## Density, bulk modulus, Debye temperature and longitudinal speed of sound for a set of crystals that contain cobalt

Listed here are 10 crystals that contain cobalt together with their density, bulk modulus, Debye temperature and longitudinal speed of sound, each obtained from an MEAM calculation in LAMMPS.

```
crystal,structure,density (g/cm³),bulk modulus (GPa),elastic Debye temperature (K),longitudinal speed of sound (km/s)
MnCo2Ni5,Cmmm,8.70,189,460,5.872
FeCo3Ni,R3m,8.64,198,455,5.946
MnFe2Co2Ni7,P2/m,8.55,188,466,5.926
Fe2Co2Ni,C2/m,8.36,227,481,6.420
MnFeCoNi2,Pc,8.33,181,426,5.721
Fe2CoNi,Imm2,8.33,201,434,5.959
Mn2CoNi,Pmmm,8.18,173,406,5.584
MnFe2Co,P4mm,8.05,178,417,5.723
Mn3Fe9Co4,Pmmm,7.99,186,456,6.008
Al4Co3Ni,Im-3m,6.08,166,474,6.418
```

As a rule, though with some exceptions, the crystals with the higher Debye temperatures also have the higher longitudinal speeds of sound. MnCo2Ni5 goes against this trend. Its Debye temperature is higher than that of Fe2CoNi, 460 K against 434 K. Yet its longitudinal speed of sound is lower, 5.872 km/s against 5.959 km/s. Among the 6 crystals that contain manganese, the Debye temperature averages 438 K, while the others average 461 K.